Calculated maximum atomic spin moment and work function for films with (11-20) faces

The table lists the maximum atomic spin moment and work function of 14 films with (11-20) faces, calculated with PBE in VASP.

| crystal | crystal structure | film | max. spin moment of an atom (μB) | work function (eV) |
|---|---|---|---|---|
| AlCoAg(11-20) | P3m1 | 5.6 Å | 1.56 | 4.162 |
| GdInN2(11-20) | R-3m | 7.0 Å | 6.76 | 3.560 |
| TiIn(11-20) | WC type | 7.7 Å | 0.81 | 3.711 |
| FePd(11-20) | WC type | 6.8 Å | 3.09 | 4.394 |
| V2Mo3N5(11-20) | – | 7 Å, V at the surface | 1.01 | 3.924 |
| CuRh(11-20) | WC type | 8.0 Å | 0.00 | 4.465 |
| TaFeN2(11-20) | P-6m2 | 7.4 Å | 3.16 | 4.166 |
| CoCu(11-20) | WC type | 3.7 Å | 1.91 | 4.471 |
| MnB2(11-20) | P6/mmm | 4.5 Å | 2.31 | 5.570 |
| Fe5Ni(11-20) | R-3m | 7.8 Å | 2.91 | 4.096 |
| PrCuO2(11-20) | R-3m | 3.7 Å | 1.88 | 2.775 |
| NiCu(11-20) | R-3m | 8.8 Å | 0.45 | 4.517 |
| FeCoNi(11-20) | P3m1 | 8.0 Å | 2.83 | 4.833 |
| TiMnSbAs(11-20) | P3m1 | 3.7 Å | 3.70 | 5.037 |

The work function of MnB2(11-20), 5.570 eV, is the largest value in the table, and that of PrCuO2(11-20), 2.775 eV, is the smallest. Comparing the work function with the maximum atomic spin moment across the table reveals no clear pattern. A similar work function does not mean a similar maximum atomic spin moment here: FePd(11-20) and CuRh(11-20) have 4.394 eV and 4.465 eV, but 3.09 μB and 0.00 μB.